## Computed net spin moments per atom: crystals of space group P-3m1 that contain sulfur

The table lists the net spin moments per atom of 10 crystals of space group P-3m1 that contain sulfur, as calculated with rVV10 in the unnamed plane-wave code. The mean atomic mass is not a calculated result but follows from the formula.

| crystal | mean atomic mass (u) | net moment per atom (μB) |
|---|---|---|
| ReSnSe2S2 | 87.83 | 0.1 |
| Hf3VS8 | 70.24 | 0.1 |
| ReSn2S6 | 68.44 | 0.1 |
| ZrMo2Sn2S10 | 56.08 | 0.0 |
| V3Se2S4 | 48.78 | 0.2 |
| Ga2CoS4 | 46.66 | 0.1 |
| MnGa2S4 | 46.09 | 0.7 |
| Ga2Fe2S5 | 45.72 | 0.8 |
| CrGa2S4 | 45.67 | 0.5 |
| CrS2 | 38.71 | 0.7 |

For Ga2Fe2S5, a net spin moment per atom of 0.8 μB is calculated, which is the largest in the table. The smallest net spin moment per atom is that of ZrMo2Sn2S10, 0.0 μB. Mean atomic mass and net spin moment per atom tend to run in opposite directions: where the mean atomic mass is higher, the net spin moment per atom is mostly smaller. ReSnSe2S2 and ZrMo2Sn2S10 go against this. Although the mean atomic mass of ReSnSe2S2 (87.83 u) is higher than that of ZrMo2Sn2S10 (56.08 u), a larger net spin moment per atom is obtained for ReSnSe2S2: 0.1 μB against 0.0 μB. The mean net spin moment per atom is 0.1 μB for the 3 crystals that contain tin and 0.4 μB for all others.